Using revPBE+D3(BJ) in Quantum ESPRESSO 7.5, we calculated the formation energy, lattice parameter a and band gap of 10 crystals of space group P3m1, and the results are collected in the table below. The figure for mean atomic mass is no product of the calculations: the formula fixes it.

| crystal | formation energy (eV/atom) | mean atomic mass (u) | a (Å) | band gap (eV) |
|---|---|---|---|---|
| CdPbI4 | -0.93 | 137.87 | 4.3431 | 1.907 |
| AlIn2SbAs2 | -0.09 | 88.04 | 4.2876 | 0.000 |
| Hg2SeS | -0.14 | 128.05 | 4.2545 | 0.000 |
| Cd2SeS | -0.59 | 83.96 | 4.2195 | 0.870 |
| Mg2SeS | -1.37 | 39.91 | 4.0788 | 3.154 |
| InBPN | -0.17 | 42.65 | 3.3191 | 0.000 |
| Ga3InN4 | -0.34 | 47.50 | 3.2699 | 0.759 |
| AlIn2SbN2 | -0.28 | 67.73 | 3.2487 | 0.000 |
| Ga3AsN4 | -0.07 | 42.51 | 3.2134 | 0.147 |
| BAsPN | 0.31 | 32.68 | 3.0281 | 0.000 |

Of all the crystals here, CdPbI4 has the largest lattice parameter a, at 4.3431 Å, and BAsPN the smallest lattice parameter a, at 3.0281 Å. As a loose trend, the lattice parameter a is larger in those crystals whose mean atomic mass is higher. One pair that breaks the pattern is AlIn2SbN2 and Mg2SeS. Although AlIn2SbN2 has a higher mean atomic mass (67.73 u, compared with 39.91 u for Mg2SeS), its lattice parameter a is smaller (3.2487 Å, compared with 4.0788 Å).